For 8 crystals of space group I4_1md I calculated the formation energy, density and volume per atom with SevenNet-l3i5, running the calculations in SevenNet. The results are in the table that follows. I did not calculate the mean atomic mass. It comes directly from the chemical formula.

| crystal | formation energy (eV/atom) | density (g/cm³) | volume per atom (Å³) | mean atomic mass (u) |
|---|---|---|---|---|
| WP | -0.44 | 12.39 | 14.4 | 107.4 |
| AlIrO4 | -1.65 | 7.75 | 10.1 | 47.2 |
| HfSiO4 | -2.91 | 7.21 | 10.4 | 45.1 |
| TiMoN | -0.92 | 7.14 | 12.2 | 52.6 |
| TaAlO4 | -2.89 | 7.10 | 10.6 | 45.3 |
| NbP | -1.01 | 6.38 | 16.1 | 61.9 |
| GeSnO4 | -1.58 | 6.30 | 11.2 | 42.6 |
| SiCO4 | -1.82 | 2.95 | 9.8 | 17.3 |

As a tendency, the formation energy and the volume per atom rise together in this table. Compare AlIrO4 with TaAlO4. Although AlIrO4 has the higher formation energy, -1.65 eV/atom against -2.89 eV/atom, its volume per atom of 10.1 Å³ is smaller than that of TaAlO4, 10.6 Å³. I find the highest formation energy for WP, -0.44 eV/atom, and the lowest for HfSiO4, -2.91 eV/atom.